Maximum shift of a host atom and outward shift of the neighbours of point defects in crystals that contain cadmium

This entry holds the maximum shift of a host atom and outward shift of the neighbours of 14 point defects in crystals that contain cadmium, as calculated with bond-order in LAMMPS 22 Jul 2025.

| crystal | crystal structure | defect | max. shift of a host atom (Å) | mean outward shift of neighbours (Å) |
|---|---|---|---|---|
| CdSe | wurtzite | Cd vacancy, cell of 35 atoms | 0.04 | 0.04 |
| CdTe | wurtzite | Cd vacancy, cell of 35 atoms | 0.06 | 0.06 |
| ZnCdTe2 | P3m1 | Te vacancy (site 3 of 6), cell of 35 atoms | 0.11 | -0.06 |
| Cd8Te3Se5 | Cm | Cd vacancy (site 7 of 8), cell of 31 atoms | 0.11 | 0.08 |
| Zn3CdTe4 | P3m1 | Zn vacancy (site 2 of 3), cell of 31 atoms | 0.12 | 0.11 |
| ZnCd3Te4 | P-43m | Cd-on-Zn antisite, cell of 32 atoms | 0.13 | 0.13 |
| Cd2TeSe | P-4m2 | Se-on-Te antisite, cell of 32 atoms | 0.14 | -0.14 |
| Zn4CdTe5 | R3m | Cd-on-Zn antisite (site 3 of 4), cell of 30 atoms | 0.14 | 0.14 |
| ZnCd5Te6 | P31m | Zn-on-Cd antisite (site 2 of 2), cell of 36 atoms | 0.15 | -0.14 |
| Cd3TeSe2 | P3m1 | Te vacancy (site 2 of 2), cell of 35 atoms | 0.16 | -0.11 |
| Cd5Te3Se2 | Cm | Se-on-Te antisite (site 2 of 3), cell of 30 atoms | 0.16 | -0.14 |
| Cd3Te2Se | Pm | Te-on-Se antisite (site 2 of 2), cell of 24 atoms | 0.16 | 0.12 |
| Cd6TeSe5 | P3m1 | Te-on-Se antisite (site 5 of 5), cell of 36 atoms | 0.17 | 0.13 |
| Zn2CdTe3 | P3m1 | Cd vacancy, cell of 23 atoms | 0.20 | -0.12 |

The largest maximum shift of a host atom in the table belongs to the Cd vacancy in Zn2CdTe3 (0.20 Å), the smallest to the Cd vacancy in CdSe (0.04 Å). There is no clear link between maximum shift of a host atom and outward shift of the neighbours in this set.